### Table of density, effective electron mass, formation energy and volume per atom for crystals of space group Amm2

The table lists the density, effective electron mass, formation energy and volume per atom of 9 crystals of space group Amm2. All values were calculated with r2SCAN in the unnamed code.

```
crystal,density (g/cm³),electron mass (mₑ),formation energy (eV/atom),volume per atom (Å³)
RbLuTi2O6,6.222,2.119,-3.1952,12.067
Hf2SnPbO6,9.040,0.359,-2.7103,14.307
Ca2NbBiO6,3.778,0.815,-2.5714,21.010
BaSrZn2O4,5.948,0.342,-2.2770,14.646
MgZnGe4O10,5.279,0.296,-1.8720,10.620
K4Na4ICl3O2,2.222,0.430,-1.6225,27.416
K4Na4I3ClO2,2.774,0.366,-1.5283,29.778
SiPN3,3.109,0.525,-0.7503,10.796
GaInP2,4.474,0.102,-0.4269,22.873
```

The formation energy ranges from -3.1952 eV/atom for RbLuTi2O6 to -0.4269 eV/atom for GaInP2. As a rule, the formation energy is lower in the crystals whose density is higher. The rule is not strict. Not every pair follows the trend. Take GaInP2 and K4Na4ICl3O2, with a density of 4.474 g/cm³ and 2.222 g/cm³. The formation energy values are -0.4269 eV/atom and -1.6225 eV/atom. So the formation energy of GaInP2 is higher, against the trend. Likewise, MgZnGe4O10 does not follow the trend when set beside Ca2NbBiO6. It has a higher density (5.279 g/cm³ against 3.778 g/cm³). Yet its formation energy is higher (-1.8720 eV/atom against -2.5714 eV/atom).